## Data for crystals that contain silver: calculated density, effective electron mass, effective hole mass and volume per atom

The following data cover 14 crystals that contain silver. For each, the table gives the density, effective electron mass, effective hole mass and volume per atom, calculated with r2SCAN in VASP 6.6.1.

```
crystal               density (g/cm³)  electron mass (mₑ)  hole mass (mₑ)  volume per atom (Å³)
GaInCd4Ag2Se8 (Amm2)            5.558                0.09           0.249                27.665
Rb2AgSbCl6 (Fm-3m)              3.407                0.36           0.387                29.891
NaAgSe (P4/nmm)                 4.981                0.14           0.394                23.319
LiAg7O4 (R-3m)                  6.676                1.08           0.542                17.121
Ag2HgSiSe3O (Cm)                6.165                0.17           0.582                23.477
Na2YAgBr6 (Fm-3m)               3.501                0.39           0.692                34.255
CuAgSb2S4 (Pmn2_1)              5.043                0.37           0.762                22.355
Cu7AgO4 (P2/m)                  6.341                2.66           0.809                13.458
Ba2CuAg3O4 (C2/m)               6.684                1.09           0.844                18.031
Ag2GeS3 (Cmc2_1)                4.772                0.17           0.972                22.300
Ag6AsPSe8 (Pm)                  5.793                0.17           1.048                24.809
Ag3AsO3 (R3c)                   7.467                1.01           1.091                14.186
KScAg4O4 (I-4m2)                6.218                0.39           1.882                15.476
Hf2InAgO6 (I-42m)               8.933                0.32           2.206                12.560
```

The largest volume per atom in the table belongs to Na2YAgBr6 (34.255 Å³). The smallest volume per atom belongs to Hf2InAgO6 (12.560 Å³). The volume per atom and the density tend to run in opposite directions here. Where the volume per atom is larger, the density is mostly lower. Ag6AsPSe8 and Ag2GeS3 show an exception. The volume per atom is larger for Ag6AsPSe8 (24.809 Å³, against 22.300 Å³ for Ag2GeS3), yet the density of Ag6AsPSe8 is higher: 5.793 g/cm³ against 4.772 g/cm³. Ag6AsPSe8 has more volume per atom than Ag2GeS3 and is still denser. The heavier atoms of Ag6AsPSe8, with a mean mass of 87 u compared with 64 u, account for this, since density is mean atomic mass divided by volume per atom. Comparing GaInCd4Ag2Se8 with NaAgSe gives one more exception: GaInCd4Ag2Se8 has a larger volume per atom, 27.665 Å³ against 23.319 Å³, yet a higher density, 5.558 g/cm³ against 4.981 g/cm³. For GaInCd4Ag2Se8, the larger volume per atom would by itself give a lower density than for NaAgSe. Its atoms, however, are heavier on average (93 u against 70 u), and this is what makes GaInCd4Ag2Se8 the denser of the two. Averaged over the 7 crystals that contain oxygen, the volume per atom is 16.330 Å³, compared with 26.371 Å³ for the rest.